# Computed ionisation energy and minimum direct gap across films with (11-20) faces

The table below lists the ionisation energy and minimum direct gap of 11 films with (11-20) faces, all calculated with WC in PySCF. All geometries were relaxed with PBE beforehand.

```
crystal             crystal structure                    film  ionisation energy (eV)  minimum direct gap (eV)
AlInSbP(11-20)                   P3m1                   6.4 Å                     5.0                      0.7
Al5B5Sb2As8(11-20)                  –  9 Å, Sb at the surface                     4.8                      0.8
Al5B5As8P2(11-20)                   –   9 Å, P at the surface                     5.0                      0.8
AlBAs2(11-20)                       –  9 Å, As at the surface                     4.9                      0.8
Hg2TeSe(11-20)                   P3m1                   9.1 Å                     5.2                      0.8
InBP2(11-20)                     P3m1                   7.3 Å                     4.9                      1.0
Al2In2SbP3(11-20)                   –  8 Å, Sb at the surface                     5.1                      1.4
InP(11-20)                   wurtzite                   8.4 Å                     5.4                      1.4
Cd2TeSe(11-20)                   P3m1                   6.8 Å                     5.4                      1.7
AlInP2(11-20)                     R3m                   8.1 Å                     5.7                      1.8
CsKBr2(11-20)                    R-3m                   5.0 Å                     5.7                      4.2
```

On the whole, the minimum direct gap and the ionisation energy go up together: a larger minimum direct gap tends to come with a higher ionisation energy. The trend breaks for Al5B5Sb2As8(11-20) and AlInSbP(11-20). Al5B5Sb2As8(11-20) has a minimum direct gap of 0.8 eV and AlInSbP(11-20) one of 0.7 eV, yet the ionisation energy is 4.8 eV for Al5B5Sb2As8(11-20) and 5.0 eV for AlInSbP(11-20), so lower for Al5B5Sb2As8(11-20). The 4 crystals that contain boron have a mean ionisation energy of 4.9 eV, the others one of 5.4 eV.